The table below lists band gaps for 6 crystals of space group P-6m2 that contain oxygen, calculated with rVV10 in VASP 6.6.1. Unlike the other columns, the mean atomic mass was not calculated but derived from the formula.

| crystal | band gap (eV) | mean atomic mass (u) |
|---|---|---|
| YGaIn2O6 | 1.1 | 48 |
| ScGaIn2O6 | 1.5 | 44 |
| AlGaIn2O6 | 1.4 | 42 |
| W3MoO8 | 0.2 | 65 |
| LuGaIn2O6 | 1.2 | 57 |
| TaWO4 | 0.0 | 71 |

Among these crystals the band gap is largest for ScGaIn2O6 (1.5 eV) and smallest for TaWO4 (0.0 eV). The data indicate that a smaller band gap is usually found alongside a higher mean atomic mass. One departure from this concerns ScGaIn2O6 and AlGaIn2O6. Although the mean atomic mass of ScGaIn2O6 is higher, at 44 u against 42 u, its band gap is larger, at 1.5 eV against 1.4 eV. Whether each of these crystals can actually be prepared is not established by such calculations. Some are known only as computed structures.